Properties of crystals of space group Cm: volume per atom and minimum direct gap

In the following table, 15 crystals of space group Cm are compared by their volume per atom and minimum direct gap, as calculated with r2SCAN in VASP.

```
crystal      volume per atom (Å³)  minimum direct gap (eV)
ScAlO3                      10.79                    3.523
Al2InAsP2                   22.85                    2.013
AlIn5As6                    27.47                    0.397
BaSrBi2O6                   16.16                    1.253
Zn5Se2S3                    20.77                    2.260
GeAs2Te2S2                  28.04                    0.355
Mg2Cd6Se5S3                 26.88                    1.479
CdZnS2                      22.31                    1.996
Al2Ga3InP6                  21.16                    1.719
Hf2Sn2TeS7                  24.71                    0.218
Bi3AsTe5Se                  33.44                    0.749
YScB2N4                     12.24                    0.992
NaLiY2S4                    21.42                    2.265
Si7SnC8                     10.97                    2.030
Zr3Hf3N4O6                  14.04                    3.455
```

In most cases, a crystal with a larger minimum direct gap than another has the smaller volume per atom of the two. The tendency does not hold for Al2InAsP2 and YScB2N4: Al2InAsP2 has the larger minimum direct gap of the two, 2.013 eV against 0.992 eV, but its volume per atom, 22.85 Å³, is larger than that of YScB2N4, 12.24 Å³. With almost equal minimum direct gap values of 2.013 eV and 2.030 eV, Al2InAsP2 and Si7SnC8 nevertheless show distinctly different volume per atom values, 22.85 Å³ and 10.97 Å³. The largest volume per atom belongs to Bi3AsTe5Se (33.44 Å³), the smallest to ScAlO3 (10.79 Å³). The 3 crystals that contain tellurium have a mean volume per atom of 28.73 Å³, compared with 18.92 Å³ for the rest.